## Calculated distance to the site's neighbours and change in volume per atom of point defects in crystals that contain tellurium

This table holds calculated distance to the site's neighbours and change in volume per atom of 11 point defects in crystals that contain tellurium. Method: LDA, program: SIESTA.

```
crystal     crystal structure                                           defect  mean distance to neighbours (Å)  change in volume (%)
GaGe2SbTe5               P3m1                                            5% As                           2.5120                −0.941
Bi2TeSe                  P3m1                                          5.56% W                           2.6338                −1.750
HgTe              zinc blende                       Sn-doped, cell of 32 atoms                           2.6971                −0.520
Mo2Te3S                  P3m1                       Sb-doped, cell of 24 atoms                           2.7176                 2.217
CdTe                      R3m  12.5% Cl, +1% biaxial strain in the (111) plane                           2.7610                −0.535
Sn2TeSe                  R-3m                       As-doped, cell of 28 atoms                           2.8950                −0.531
AlAgTe2                  R-3m                       Bi-doped, cell of 28 atoms                           2.9122                 0.458
Zn3Cd2Te5               I-4m2                                            20% I                           2.9315                 5.689
NbInTe2Se2               P2/m                                            25% I                           2.9826                 2.197
Sb2TeSe2                  R3m                                           25% Bi                           2.9978                −0.413
ZnCdTe2                 P-4m2                                           25% Bi                           3.0153                 4.990
```

The distance to the site's neighbours is largest for ZnCdTe2 with 25% Bi, at 3.0153 Å, and smallest for GaGe2SbTe5 with 5% As, at 2.5120 Å. Where the distance to the site's neighbours is larger, the change in volume per atom is usually larger too. Sb2TeSe2 with 25% Bi does not fit this trend. Its distance to the site's neighbours is larger than that of Sb-doped Mo2Te3S (2.9978 Å against 2.7176 Å), yet its change in volume per atom is smaller (−0.413 % against 2.217 %).